Crystals of space group P4mm that contain ruthenium: density of states near the Fermi level and lattice parameter a from calculation

For 15 crystals of space group P4mm that contain ruthenium, the density of states near the Fermi level and lattice parameter a were calculated with LDA in VASP 6.6.1, and the table gathers the results. The mean atomic mass is not a calculated result. It follows directly from the chemical formula.

| crystal | DOS within 0.2 eV of the Fermi level (states/eV per atom) | a (Å) | mean atomic mass (u) |
|---|---|---|---|
| NbPtIrRu | 0.733 | 2.7226 | 145.3 |
| NbAlPtRu | 0.692 | 2.8829 | 104.0 |
| TiRu2WN2 | 0.702 | 2.9483 | 77.0 |
| TiRu2MoN2 | 0.773 | 2.9502 | 62.3 |
| Al3NiRhRu | 0.277 | 2.9530 | 57.3 |
| Al3NiIrRu | 0.268 | 2.9598 | 72.2 |
| ZrRu2MoN2 | 0.773 | 2.9641 | 69.6 |
| TiCrRu2N2 | 1.232 | 2.9676 | 55.0 |
| HfRu2MoN2 | 0.749 | 2.9704 | 84.1 |
| PdPtRuSi3 | 0.396 | 2.9766 | 81.1 |
| HfTiRu2N2 | 1.174 | 2.9897 | 76.1 |
| Al3NiPtRu | 0.292 | 3.0111 | 72.6 |
| TaAlCoRu | 0.584 | 3.0494 | 92.0 |
| ZnPdRuPb | 0.422 | 3.2022 | 120.0 |
| RuMoSi3Ge | 0.466 | 3.2159 | 59.0 |

- The largest lattice parameter a in the table belongs to RuMoSi3Ge, at 3.2159 Å, and the smallest lattice parameter a to NbPtIrRu, at 2.7226 Å.
- As far as this table goes, density of states near the Fermi level and lattice parameter a appear unrelated.
- Averaged over the 4 crystals that contain platinum, the lattice parameter a comes to 2.8983 Å. For the others it is 3.0155 Å.